# Elastic constant C11, volume per atom, Young's modulus and electronic permittivity calculated for crystals of space group P4/mmm

Calculations with PBEsol in VASP 6.6.1 give the elastic constant C11, volume per atom, Young's modulus and electronic permittivity of the 10 crystals of space group P4/mmm listed in the table below.

<table>
<tr><th>crystal</th><th>C11 (GPa)</th><th>volume per atom (Å³)</th><th>Young's modulus (GPa)</th><th>electronic relative permittivity</th></tr>
<tr><td>MgZrAl2O6</td><td>422.98</td><td>9.50</td><td>306.93</td><td>5.2</td></tr>
<tr><td>LaYAl2O6</td><td>377.43</td><td>10.33</td><td>348.30</td><td>4.8</td></tr>
<tr><td>TiSnPb2O6</td><td>299.91</td><td>12.81</td><td>231.49</td><td>7.2</td></tr>
<tr><td>Ba2HfTiO6</td><td>326.13</td><td>13.48</td><td>277.38</td><td>5.6</td></tr>
<tr><td>Rb2MgZnF6</td><td>128.89</td><td>13.62</td><td>106.16</td><td>2.4</td></tr>
<tr><td>SrHf2SnO6</td><td>363.13</td><td>13.73</td><td>240.64</td><td>5.7</td></tr>
<tr><td>YBi2ClO4</td><td>177.68</td><td>16.32</td><td>102.43</td><td>5.8</td></tr>
<tr><td>NaLiCl2</td><td>53.25</td><td>19.40</td><td>45.76</td><td>2.8</td></tr>
<tr><td>BaSrCl4</td><td>52.61</td><td>29.78</td><td>35.91</td><td>3.0</td></tr>
<tr><td>K3I2Br</td><td>38.47</td><td>35.47</td><td>18.05</td><td>3.3</td></tr>
</table>

On the whole, the Young's modulus is higher where the elastic constant C11 is higher. This is a tendency, not a strict law. Compare MgZrAl2O6 with LaYAl2O6. The elastic constant C11 is 422.98 GPa for MgZrAl2O6 and 377.43 GPa for LaYAl2O6, so that of MgZrAl2O6 is higher. Even so, the Young's modulus of MgZrAl2O6, 306.93 GPa, is lower than that of LaYAl2O6, 348.30 GPa. Of all the crystals in the table, MgZrAl2O6 has the highest elastic constant C11, 422.98 GPa, and K3I2Br the lowest, 38.47 GPa.